# Crystals of two elements: net spin moment per atom, degree of spin polarisation near the Fermi level and Fermi velocity

Below are net spin moment per atom, degree of spin polarisation near the Fermi level and Fermi velocity of 12 crystals of two elements. All values were calculated in GPAW with MS2. Geometries come from a prior relaxation with PBEsol.

| crystal | structure | net moment per atom (μB) | degree of spin polarisation (%) | mean Fermi velocity (×10⁵ m/s) |
|---|---|---|---|---|
| CrN | rock salt | 1.388 | 75 | 2.285 |
| Fe3Si | Fm-3m | 1.005 | 75 | 1.619 |
| Fe3Pt | Cu3Au type | 2.184 | 64 | 3.275 |
| FeAs | rock salt | 1.226 | 57 | 4.234 |
| FeCo2 | P-3m1 | 1.990 | 53 | 3.904 |
| Fe3Sn | Fm-3m | 1.670 | 49 | 3.311 |
| CoPt | P4/mmm | 1.099 | 44 | 5.096 |
| AlCo | R-3m | 0.655 | 40 | 4.152 |
| Co2Ir | CdI2 type | 1.373 | 30 | 3.394 |
| MnMo | Cmmm | 0.662 | 30 | 5.267 |
| CoNi3 | Cmmm | 0.951 | 10 | 5.676 |
| FeAs | NiAs type | 0.316 | 8 | 4.077 |

The Fermi velocity ranges from 1.619 ×10⁵ m/s for Fe3Si to 5.676 ×10⁵ m/s for CoNi3. In most cases a crystal with a higher degree of spin polarisation near the Fermi level has a lower Fermi velocity. Compared with Co2Ir, FeAs (rock salt) has the higher degree of spin polarisation near the Fermi level (57 % against 30 %), yet its Fermi velocity of 4.234 ×10⁵ m/s is higher than the 3.394 ×10⁵ m/s of Co2Ir.